# Calculated density of states near the Fermi level and net spin moment per atom of films with (11-20) faces

Calculations with LDA in VASP gave the density of states near the Fermi level and net spin moment per atom of 16 films with (11-20) faces. The table shows the results. A separate relaxation with PBEsol gave the crystal structures used here.

| crystal | crystal structure | film | DOS within 0.2 eV of the Fermi level (states/eV per atom) | net moment per atom (μB) |
|---|---|---|---|---|
| MnBi(11-20) | NiAs type | 6.3 Å | 0.66 | 1.742 |
| FeNi(11-20) | WC type | 8.6 Å | 1.14 | 1.654 |
| Cr2SbTe(11-20) | P-6m2 | 6.0 Å | 0.63 | 1.579 |
| CoNi(11-20) | WC type | 6.1 Å | 1.49 | 1.215 |
| CoRh(11-20) | WC type | 9.2 Å | 1.74 | 1.172 |
| CoPt(11-20) | WC type | 8.0 Å | 1.46 | 1.133 |
| Mn2Co2SiGe(11-20) | P-6m2 | 7.9 Å | 1.00 | 0.938 |
| ZnCrTe2(11-20) | R-3m | 7.9 Å | 0.51 | 0.935 |
| CoNiPd(11-20) | – | 8 Å, Pd at the surface | 1.30 | 0.924 |
| CrPtTe2(11-20) | P-3m1 | 6.2 Å | 0.69 | 0.782 |
| CoCu(11-20) | R-3m | 8.6 Å | 1.12 | 0.779 |
| Ni(11-20) | hcp | 7.3 Å | 1.85 | 0.663 |
| Ta6Cr4C5(11-20) | – | 8 Å, Cr at the surface | 0.75 | 0.305 |
| Co3Si2(11-20) | P-6m2 | 7.5 Å | 1.08 | 0.272 |
| Al2Co(11-20) | CdI2 type | 4.1 Å | 1.00 | 0.272 |
| FePdSi4(11-20) | R-3m | 3.8 Å | 0.57 | 0.090 |

MnBi(11-20) has the largest net spin moment per atom in the table, 1.742 μB. FePdSi4(11-20) has the smallest, 0.090 μB. There is no clear trend between the density of states near the Fermi level and the net spin moment per atom among these crystals. We can split the table in two. The 3 crystals that contain silicon average 0.433 μB in net spin moment per atom. The others average 1.012 μB.